## Computed band gaps of crystals that contain lithium

The table lists the band gaps of 11 crystals that contain lithium, calculated at the G0W0@r2SCAN level with VASP. The crystal structures entering these calculations had been optimized with PBEsol. The mean atomic mass requires no calculation and is obtained from the chemical formula.

```
crystal,band gap (eV),mean atomic mass (u)
LiO (P6_3/mmc),5.83,11
NaLiO2 (Cmcm),5.29,15
Na7LiO8 (C2/m),5.30,18
LiMgAs (half-Heusler),2.17,35
Li4Mg4BiAs3 (P-43m),1.46,47
LiTaO3 (R3c),5.52,47
LiTaS3 (R3c),1.30,57
Li2Mg2BiAs (P-4m2),1.36,58
Li4Mg4Bi3As (P-43m),1.40,69
LiTaSe3 (R3c),1.09,85
LiPbBr3 (cubic perovskite),2.83,91
```

The data indicate an inverse tendency: where the band gap is larger, the mean atomic mass is mostly lower. A counterexample is given by LiPbBr3 and LiTaS3. With a band gap of 2.83 eV, LiPbBr3 exceeds LiTaS3 (1.30 eV) in this respect, but its mean atomic mass, 91 u, is higher than the 57 u found for LiTaS3. Separating the 4 crystals that contain oxygen from the rest gives mean band gap values of 5.48 eV and 1.66 eV, respectively. In the series LiTaO3 5.52 eV, LiTaS3 1.30 eV, LiTaSe3 1.09 eV, where a single element is replaced by the next member of its group, the band gap decreases at every step.